**Crystals of space group P4/mmm that contain tin: band gap and formation energy**

For 13 crystals of space group P4/mmm that contain tin, the band gap and formation energy given below were calculated with SCAN using VASP 6.6.1.

```
crystal    band gap (eV)  formation energy (eV/atom)
Ca2TiSnO6           2.22                     -2.9121
Al2SnPbO6           0.00                     -2.1257
Sr2TiSnO6           2.29                     -3.0134
KLaSn2O6            2.19                     -2.4428
Ba2ZrSnO6           2.96                     -3.1074
SrCaSn2O6           2.30                     -2.4537
TiSnPb2O6           2.21                     -2.0873
Ca2SnPBr3           0.00                     -1.5358
SrTi2SnO6           1.87                     -2.9748
Ti2SnPbO6           1.58                     -2.5052
Mg2SnPBr3           0.00                     -0.9691
GeSnTeS             0.00                     -0.0536
NiAuSn4             0.00                     -0.1409
```

Averaged over the 9 crystals that contain oxygen, the band gap is 1.96 eV, compared with 0.00 eV for the rest. Band gap and formation energy tend to move in opposite directions, a larger band gap mostly going with a lower formation energy.

The tendency does not hold for SrCaSn2O6 and SrTi2SnO6: the band gap of SrCaSn2O6 is larger (2.30 eV against 1.87 eV), while its formation energy is higher (-2.4537 eV/atom against -2.9748 eV/atom). The tendency likewise fails for TiSnPb2O6 and Ti2SnPbO6, since TiSnPb2O6 combines the larger band gap, 2.21 eV against 1.58 eV, with a higher formation energy, -2.0873 eV/atom against -2.5052 eV/atom. Some of these crystals exist only on paper, and calculations of this kind cannot show whether all of them can be made.